Here we look at 8 single layers. For each one, the table gives the density of states near the Fermi level and net spin moment per atom, calculated with PW91 using FLEUR MaX-R8.1. Before these calculations, the crystal structures had been relaxed with a different method, PBE.

```
crystal	DOS within 0.2 eV of the Fermi level (states/eV per atom)	net moment per atom (μB)
CoNiTeSe	0.941	0.488
CoCuTeSe	0.857	0.625
VSnSe4	0.499	0.158
VSn2Se6	0.488	0.107
NbVS4	0.486	0.269
ReW2SeS5	0.476	0.049
HfVSe2S2	0.436	0.178
MnGa2S4	0.286	0.627
```

Of all the crystals in the table, MnGa2S4 has the largest net spin moment per atom, 0.627 μB, and ReW2SeS5 has the smallest, 0.049 μB. Knowing the density of states near the Fermi level of a crystal here does not tell you much about its net spin moment per atom. If you take only the 4 crystals that contain vanadium, their net spin moment per atom averages 0.178 μB, compared with 0.447 μB for the rest.